## Calculated elastic constant C44 and density for crystals of space group P-3m1 that contain fluorine

The table lists elastic constant C44 and density for 10 crystals of space group P-3m1 that contain fluorine. All values were calculated with SevenNet-0 in SevenNet 0.13.0.

```json
[
  {"crystal": "SrPb2F6", "C44 (GPa)": 28, "density (g/cm³)": 6.47},
  {"crystal": "TiTl2F6", "C44 (GPa)": 8, "density (g/cm³)": 6.03},
  {"crystal": "LiTl2FeF6", "C44 (GPa)": 1, "density (g/cm³)": 5.98},
  {"crystal": "Ca2PbF6", "C44 (GPa)": 38, "density (g/cm³)": 4.88},
  {"crystal": "Cs2LiFeF6", "C44 (GPa)": 2, "density (g/cm³)": 4.01},
  {"crystal": "MgMn2F6", "C44 (GPa)": 51, "density (g/cm³)": 4.00},
  {"crystal": "Ca2NF", "C44 (GPa)": 2, "density (g/cm³)": 2.92},
  {"crystal": "K2TiF6", "C44 (GPa)": 4, "density (g/cm³)": 2.84},
  {"crystal": "Na5LiF6", "C44 (GPa)": 30, "density (g/cm³)": 2.69},
  {"crystal": "K5LiF6", "C44 (GPa)": 18, "density (g/cm³)": 2.47}
]
```

No clear trend connects elastic constant C44 with density for these crystals. The highest elastic constant C44 is that of MgMn2F6, at 51 GPa. The lowest elastic constant C44 is that of LiTl2FeF6, at 1 GPa.